## Computed mean nearest-neighbour distance and surface energy for films with (100) faces that contain germanium

Each of the 15 films with (100) faces that contain germanium in the table was calculated with PET-OMat-S using UPET, and the columns give their mean nearest-neighbour distance and surface energy.

```
crystal,crystal structure,film,mean nearest-neighbour distance (Å),surface energy (J/m²)
Cu2GeSe3(100),Imm2,8.1 Å,2.3798,0.270
NaAlGe(100),P4/nmm,10.5 Å,2.7597,0.552
Ni2SiGe(100),P2_1,9.3 Å,2.3470,0.557
SrPtGe3(100),I4mm,6.7 Å,2.6652,0.672
SrNi2Ge2(100),I4/mmm,4.2 Å,2.4685,0.889
Si3GeC2(100),C2,10.2 Å,1.9690,0.929
CaNi2Ge2(100),I4/mmm,4.0 Å,2.4295,1.014
ZrPtGe2(100),Pmn2_1,4.1 Å,2.6138,1.066
NiPdSiGe(100),Pmn2_1,10.3 Å,2.3588,1.219
CoPdGe2(100),Pmn2_1,6.8 Å,2.3656,1.252
Zr2Si3Ge(100),C2,4.5 Å,2.5417,1.386
HfTiSi2Ge2(100),C2,8.8 Å,2.6148,1.404
TiGe2(100),Fddd,7.6 Å,2.5821,1.461
TiNbSi2Ge2(100),C2,8.6 Å,2.5625,1.577
MgGeN2(100),Pna2_1,13.9 Å,1.8906,1.600
```

If the crystals are sorted by surface energy, their mean nearest-neighbour distance shows no clear pattern. With 1.577 J/m² and 1.600 J/m², TiNbSi2Ge2(100) and MgGeN2(100) are close in surface energy, yet their mean nearest-neighbour distance is 2.5625 Å and 1.8906 Å respectively.